Computed bulk modulus, minimum optical phonon frequency, Young's modulus and maximum zone-centre phonon frequency without LO shift across crystals that contain nickel

We report the bulk modulus, minimum optical phonon frequency, Young's modulus and maximum zone-centre phonon frequency without LO shift of 21 crystals that contain nickel, calculated at the MACE-MPA-0 level with MACE 0.3.16.

```
crystal	structure	bulk modulus (GPa)	min. optical phonon at Γ (cm⁻¹)	Young's modulus (GPa)	max. phonon at Γ, no LO shift (cm⁻¹)
InNi2	C2/m	107.87	93.8	84.4	213.7
FeNiC2O6	R-3	113.96	165.9	128.6	1328.2
Al7Ni3	Im-3m	118.48	57.6	154.0	360.1
TiNi4PbO8	F-43m	134.54	108.3	146.9	671.4
Ni2AuSb	Heusler	137.40	103.7	25.2	137.8
HfCoNi2Si4	Pm	140.84	65.0	146.9	410.1
Ni3MoSi2Ge2	Pm	141.90	105.6	170.1	356.0
MnFeNiCu	Pmmm	150.88	176.6	196.4	271.0
Hf2NbNiSi4	Pm	164.36	87.7	178.7	416.1
Al6Ni5Cu	Cmmm	164.51	83.5	171.1	344.4
CoNi2Cu2	R3m	168.54	75.2	199.3	256.5
Fe2NiPt	R3m	171.28	66.6	133.7	240.8
CrFeCoNi	Pmm2	172.23	110.9	233.5	238.4
HfCoNiSi2	I-4m2	173.06	105.4	222.1	478.0
HfNiSi2	P4/mmm	174.79	-28.1	153.8	325.9
Fe2Ni3	R-3m	175.98	75.0	199.5	269.1
Al2CoNi	Cmcm	177.29	130.5	219.9	347.6
Co2Ni3Cu	C2/m	195.81	154.4	247.2	253.9
FeNi2Pt	Pmm2	212.71	97.0	250.6	249.3
MnFe3Ni2B6	Amm2	218.12	150.0	349.6	714.9
CoNiRu2	R-3m	243.43	89.8	327.5	198.7
```

In this set, the Young's modulus spans 25.2 GPa (Ni2AuSb) to 349.6 GPa (MnFe3Ni2B6). As a general tendency, the bulk modulus is higher in crystals whose Young's modulus is higher. For Ni3MoSi2Ge2 and Fe2NiPt the pattern is reversed: Ni3MoSi2Ge2 leads in Young's modulus (170.1 GPa against 133.7 GPa), yet its bulk modulus is lower (141.90 GPa against 171.28 GPa). Al7Ni3 and HfNiSi2 are close in Young's modulus (154.0 GPa, 153.8 GPa) yet far apart in bulk modulus (118.48 GPa, 174.79 GPa). A negative value in the phonon table should be read as an imaginary frequency. It signals that the structure is unstable in this form.